### Crystals of space group P-4m2: elastic constant C11, elastic constant C13 and elastic constant C12

The table below lists the elastic constant C11, elastic constant C13 and elastic constant C12 of 11 crystals of space group P-4m2. All values were calculated with PET-MAD-S 1.6 in UPET 0.3.1.

| crystal | C11 (GPa) | C13 (GPa) | C12 (GPa) |
|---|---|---|---|
| TaW7 | 446.89 | 121.8 | 130.23 |
| Zr2CuAuSi4 | 212.82 | 85.3 | 85.73 |
| Ba2Hf2H3N3 | 193.74 | 58.2 | 72.46 |
| La2InAgSb4 | 81.30 | 36.9 | 40.85 |
| Zn2HgSn3P6 | 118.42 | 50.0 | 28.46 |
| AlIn5As6 | 98.54 | 46.7 | 27.54 |
| Al2AsP | 139.76 | 53.9 | 26.08 |
| Hg4Te3Se | 60.08 | 36.2 | 22.91 |
| Hg6Te5S | 62.97 | 36.0 | 22.67 |
| Mg4Te3S | 62.67 | 33.8 | 21.70 |
| RbGaCuAs2 | 54.62 | 22.7 | 17.15 |

The elastic constant C13 and the elastic constant C11 seem to follow each other: in most cases, a crystal with a higher elastic constant C13 also has a higher elastic constant C11. Hg4Te3Se and Hg6Te5S go against this tendency. Hg4Te3Se has the higher elastic constant C13 of the two (36.2 GPa against 36.0 GPa), but its elastic constant C11 (60.08 GPa) is lower than that of Hg6Te5S (62.97 GPa). The highest elastic constant C13 is found for TaW7 and the lowest for RbGaCuAs2, with values of 121.8 GPa and 22.7 GPa.